## Computed band gap and maximum zone-centre phonon frequency without LO shift for crystals of space group R-3m that contain gold

Here are the band gap and maximum zone-centre phonon frequency without LO shift of 13 crystals of space group R-3m that contain gold, as obtained from PBEsol calculations with VASP 6.6.1. Measured band gaps are usually larger than those calculated with PBEsol.

| crystal | band gap (eV) | max. phonon at Γ, no LO shift (cm⁻¹) |
|---|---|---|
| InAuTe2 | 0.00 | 120 |
| Au | 0.00 | 128 |
| AuPd | 0.00 | 200 |
| ScAuTe2 | 0.00 | 251 |
| AuBiS2 | 0.00 | 251 |
| AuIrSe2 | 0.51 | 280 |
| InAuS2 | 0.77 | 420 |
| AuIrS2 | 0.95 | 462 |
| NiAuO2 | 0.00 | 575 |
| LaAuO2 | 2.42 | 641 |
| YAuO2 | 2.56 | 659 |
| ScAuO2 | 1.82 | 663 |
| LiAu3O2 | 0.93 | 729 |

There is a tendency for the band gap to be larger where the maximum zone-centre phonon frequency without LO shift is higher. NiAuO2 has a higher maximum zone-centre phonon frequency without LO shift than AuIrSe2 (575 cm⁻¹ vs. 280 cm⁻¹), yet the band gap of NiAuO2 is smaller: 0.00 eV vs. 0.51 eV. The maximum zone-centre phonon frequency without LO shift ranges from 120 cm⁻¹ for InAuTe2 up to 729 cm⁻¹ for LiAu3O2. For ScAuO2 663 cm⁻¹, YAuO2 659 cm⁻¹, LaAuO2 641 cm⁻¹, where only one element moves down the group, the maximum zone-centre phonon frequency without LO shift goes down each time. Split the table into the 5 crystals that contain oxygen and the others: the mean maximum zone-centre phonon frequency without LO shift is 653 cm⁻¹ for the first group and 264 cm⁻¹ for the second.